Computed change in volume per atom and distance to the site's neighbours for point defects in crystals that contain iridium

The table lists the change in volume per atom and distance to the site's neighbours of 18 point defects in crystals that contain iridium, calculated with CHGNet 0.3.0 in the chgnet package.

```
crystal,crystal structure,defect,change in volume (%),mean distance to neighbours (Å)
HfNbIr2O8,C2/m,12.5% N,0.52,2.02
Ir,hcp,2.78% Mn,-0.64,2.69
GaIr,CsCl type,"Fe-doped, cell of 32 atoms",-0.63,2.61
Ir4SiGe3,R3,"Ni-doped, cell of 32 atoms",2.37,2.78
IrO2,Pa-3,"Cr-doped, cell of 24 atoms",-0.52,2.03
Al2CuIr,P4/mmm,25% Zn,0.14,2.60
PdIr2W,P-6m2,"Ag-doped, +0.75% biaxial strain in the (0001) plane, cell of 36 atoms",0.43,2.81
PtIr,R-3m,"Ag-doped, cell of 32 atoms",0.37,2.82
Cr3Ir,Pm-3n,25% Co,-2.53,2.52
Co3Ir,Cmmm,8.33% Zn,1.46,2.61
TiIrO4,Cmmm,"Cl-doped, cell of 24 atoms",3.24,2.34
IrRu,WC type,5.56% Fe,-0.46,2.68
IrWO4,Cmmm,"Cr-doped, cell of 24 atoms",-1.80,2.03
CoIrRu2,P3m1,5.56% Au,0.73,2.75
Co5Ir5Ru2,P3m1,25% Pt,0.63,2.68
ZnIr2Si2,P-3m1,25% Ge,1.82,2.52
Ir2P,antifluorite,"Au-doped, cell of 24 atoms",1.09,2.54
NiIrAs,P4/nmm,12.5% Cu,2.81,2.60
```

Cr3Ir with 25% Co marks the lower end of the change in volume per atom values with −2.53 %, and Cl-doped TiIrO4 the upper end with 3.24 %. Across these crystals, knowing the change in volume per atom tells little about the distance to the site's neighbours.